Films with (010) faces that contain phosphorus and their calculated ionisation energy and minimum direct gap

The table lists the ionisation energy and minimum direct gap of 13 films with (010) faces that contain phosphorus, as calculated with r2SCAN in VASP. All calculations use crystal structures that had previously been relaxed with PBE.

| crystal | crystal structure | film | ionisation energy (eV) | minimum direct gap (eV) |
|---|---|---|---|---|
| Al2GaP3(010) | Imm2 | 11.7 Å | 5.82 | 2.094 |
| Al4InAs2P3(010) | Cm | 8.0 Å | 5.76 | 1.798 |
| AlGaInP3(010) | Imm2 | 4.0 Å | 5.75 | 1.995 |
| Al3AsP2(010) | Imm2 | 11.8 Å | 5.74 | 1.988 |
| AlGa2InP4(010) | Cm | 9.9 Å | 5.69 | 2.022 |
| Ga3In2P5(010) | Cm | 6.0 Å | 5.54 | 1.169 |
| Al6SbAs4P(010) | Cm | 18.4 Å | 5.45 | 1.511 |
| AlIn2As2P(010) | Cm | 6.3 Å | 5.43 | 1.220 |
| AlIn2AsP2(010) | Imm2 | 12.4 Å | 5.42 | 1.611 |
| RuP4(010) | P-1 | 13.2 Å | 5.33 | 0.468 |
| Al5SbAs3P(010) | Imm2 | 4.1 Å | 5.27 | 1.751 |
| TaNbAsP(010) | Imm2 | 3.4 Å | 4.99 | 0.180 |
| TaPO(010) | P2_1/c | 5.7 Å | 4.96 | 0.421 |

Of all crystals listed, Al2GaP3(010) has the largest minimum direct gap (2.094 eV), while TaNbAsP(010) has the smallest (0.180 eV). Crystals with a higher ionisation energy tend to have a larger minimum direct gap as well. One exception concerns Ga3In2P5(010) and Al5SbAs3P(010). The ionisation energy is higher for Ga3In2P5(010) (5.54 eV) than for Al5SbAs3P(010) (5.27 eV), while the minimum direct gap of Ga3In2P5(010), at 1.169 eV, is smaller than that of Al5SbAs3P(010), at 1.751 eV. Among the crystals listed, 9 contain aluminium. Their mean minimum direct gap is 1.777 eV, compared with 0.559 eV for the rest.